## Comparison of band gap and effective electron mass across crystals of space group Amm2

This page collects the band gap and effective electron mass of 10 crystals of space group Amm2, as calculated with r2SCAN+rVV10 in VASP. Structures were not relaxed in these runs but taken from a prior relaxation with r2SCAN. The mean atomic mass was worked out from the formula of each crystal, not from the calculations.

```
crystal      mean atomic mass (u)  band gap (eV)  electron mass (mₑ)
ZrSiGe2O6                   36.06          2.920               0.476
K2NbSbO6                    38.89          1.228               0.268
Zr2HfSiO8                   43.08          4.083               0.842
Sc2TaNbN4O2                 45.18          1.639               0.456
ZrSiSn2O6                   45.27          2.329               0.338
Zr2HfGeO8                   46.80          3.171               0.627
KHf2AlO6                    51.91          3.155               0.502
KHf2AsO6                    56.70          3.774               1.243
ZrSiPb2O6                   62.97          2.723               0.315
KLaHf2O6                    63.10          4.069               0.649
```

- KHf2AsO6 has the largest effective electron mass in the table, at 1.243 mₑ, while K2NbSbO6 has the smallest effective electron mass, at 0.268 mₑ.
- A larger effective electron mass tends to go with a larger band gap, although not in every case.
- Comparing Sc2TaNbN4O2 and ZrSiPb2O6 shows an exception. The effective electron mass is larger for Sc2TaNbN4O2 (0.456 mₑ) than for ZrSiPb2O6 (0.315 mₑ). The band gap, however, is smaller for Sc2TaNbN4O2 (1.639 eV) than for ZrSiPb2O6 (2.723 eV).
- Taking only the 5 crystals that contain hafnium, the mean effective electron mass is 0.773 mₑ. For the others it is 0.371 mₑ.